## Data on volume per atom and density for crystals that contain chromium

This table contains calculated volume per atom and density for 11 crystals that contain chromium. Method: SevenNet-l3i5. Program: SevenNet. The mean atomic mass derives from the composition alone and was not part of the calculations.

| crystal | structure | volume per atom (Å³) | mean atomic mass (u) | density (g/cm³) |
|---|---|---|---|---|
| MgCrO4 | Cmcm | 12.744 | 23 | 3.0 |
| Cr4AlCuS8 | F-43m | 17.694 | 40 | 3.7 |
| Cr2SiO4 | Fddd | 11.582 | 28 | 4.0 |
| Cr3AlB4 | Pmmm | 8.733 | 28 | 5.4 |
| CrGe2Se3 | Immm | 21.252 | 72 | 5.7 |
| MnCrTe2 | P4/mmm | 23.616 | 91 | 6.4 |
| CrTe | NiAs type | 23.313 | 90 | 6.4 |
| CrAs | NiAs type | 16.278 | 63 | 6.5 |
| V3Cr | Fm-3m | 12.886 | 51 | 6.6 |
| CrSb | NiAs type | 20.486 | 87 | 7.0 |
| CrPbO4 | Cmmm | 12.200 | 54 | 7.3 |

- The table shows a tendency for the volume per atom to be larger in crystals whose mean atomic mass is higher.
- An exception is CrPbO4: its mean atomic mass is higher than that of Cr4AlCuS8 (54 u against 40 u), but its volume per atom is smaller (12.200 Å³ against 17.694 Å³).
- Across the table, the volume per atom ranges from 8.733 Å³ for Cr3AlB4 to 23.616 Å³ for MnCrTe2.
- Among the 3 crystals that contain oxygen, the volume per atom averages 12.175 Å³. The other crystals average 18.032 Å³.